# Crystals of space group P2_1/m: computed transverse speed of sound and Poisson's ratio

Using UPET at the PET-MAD-S 1.6 level, we obtain the transverse speed of sound and Poisson's ratio of 8 crystals of space group P2_1/m, listed in the table.

```
crystal,transverse speed of sound (km/s),Poisson's ratio
Sb2Te2Se,1.5,0.22
Si5Sn,3.8,0.25
Ba2ZnAsN,2.2,0.27
HfTiGe2,2.6,0.28
In2AsP,2.3,0.28
CdSb2,1.6,0.29
In6Se7,1.8,0.29
Cd2SnS3,2.3,0.31
```

The transverse speed of sound spans from 1.5 km/s for Sb2Te2Se to 3.8 km/s for Si5Sn. In this table the Poisson's ratio and the transverse speed of sound show no clear relation.